The formation energy and band gap given here for 14 crystals of space group Imm2 come from HSE06 calculations in VASP. The mean atomic mass is not calculated but follows from the formula.

| crystal | formation energy (eV/atom) | mean atomic mass (u) | band gap (eV) |
|---|---|---|---|
| Li2SnTe3 | -0.679 | 85.9 | 1.15 |
| Zn3Hg2Se5 | -0.634 | 99.2 | 1.12 |
| Zn4CdTe4Se | -0.644 | 96.3 | 1.90 |
| AlGaTeS2 | -0.838 | 57.7 | 2.95 |
| In2BP3 | -0.135 | 55.6 | 0.98 |
| BaHf2PbO6 | -3.108 | 79.8 | 4.90 |
| Zn4BeTe2Se3 | -0.724 | 76.3 | 2.14 |
| MgSn2Pb2Se5 | -0.648 | 107.1 | 0.43 |
| Ga2BP3 | -0.358 | 40.5 | 1.52 |
| Ag2GeTeS2 | -0.253 | 80.0 | 1.03 |
| Ga3Sb2As5 | -0.220 | 82.7 | 1.14 |
| Li2GeTe3 | -0.597 | 78.2 | 0.63 |
| Li2SiTe3 | -0.612 | 70.8 | 0.87 |
| SrHf2PbO6 | -3.105 | 74.8 | 4.68 |

Crystals with a larger band gap mostly have a lower formation energy. The tendency fails for Ga3Sb2As5 compared with MgSn2Pb2Se5: band gap 1.14 eV against 0.43 eV, yet formation energy -0.220 eV/atom against -0.648 eV/atom, so its formation energy is higher despite its larger band gap. The band gap averages 3.34 eV among the 3 crystals that contain lead and 1.40 eV among the others.

Calculations of this kind do not show whether all of these crystals can be made. Some exist only on paper.